Point defects in crystals that contain silicon compared by defect formation energy and maximum shift of a host atom

The following table collects calculated defect formation energy and maximum shift of a host atom for 7 point defects in crystals that contain silicon. We obtain them with rev-vdW-DF2 in VASP 6.6.1.

| crystal | crystal structure | defect | defect formation energy (eV) | max. shift of a host atom (Å) |
|---|---|---|---|---|
| SiGeO4 | P-4m2 | Si vacancy, cell of 23 atoms | 13.84 | 0.259 |
| GeSiC2 | R3m | Si vacancy, cell of 27 atoms | 3.80 | 0.268 |
| SiSe2 | Ibam | Si vacancy, +1.5% biaxial strain in the (100) plane, cell of 35 atoms | 2.26 | 0.516 |
| SiS2 | Ibam | Si vacancy, cell of 35 atoms | 2.23 | 0.942 |
| SiO2 | I4/mcm | O vacancy, cell of 23 atoms | 1.75 | 0.085 |
| CrSiTe3 | R-3 | Cr interstitial, cell of 31 atoms | 1.44 | 0.085 |
| SiC | P-6m2 | O interstitial, cell of 37 atoms | −3.04 | 1.305 |

The lowest defect formation energy belongs to the O interstitial in SiC (−3.04 eV), the highest defect formation energy to the Si vacancy in SiGeO4 (13.84 eV). We find no clear pattern between the maximum shift of a host atom and the defect formation energy in these crystals.